### Band gap and volume per atom of crystals with the zinc-blende structure, calculated values

The table lists the band gap and volume per atom of 7 crystals with the zinc-blende structure, calculated with SCAN+rVV10 in VASP 6.6.1. No calculation enters the mean atomic mass, which is fixed by the chemical formula.

| crystal | band gap (eV) | volume per atom (Å³) | mean atomic mass (u) |
|---|---|---|---|
| InN | 0.00 | 15.5 | 64.41 |
| TiN | 0.00 | 12.0 | 30.94 |
| GaAs | 0.75 | 22.5 | 72.32 |
| CdSe | 0.92 | 28.4 | 95.69 |
| CdTe | 0.98 | 34.3 | 120.00 |
| CdS | 1.46 | 25.0 | 72.23 |
| ScN | 2.77 | 14.5 | 29.48 |

Where the mean atomic mass is higher, the volume per atom is usually larger too. Compared with ScN, TiN has a higher mean atomic mass (30.94 u against 29.48 u) but a smaller volume per atom (12.0 Å³ against 14.5 Å³), contrary to the trend. The volume per atom is largest for CdTe (34.3 Å³) and smallest for TiN (12.0 Å³).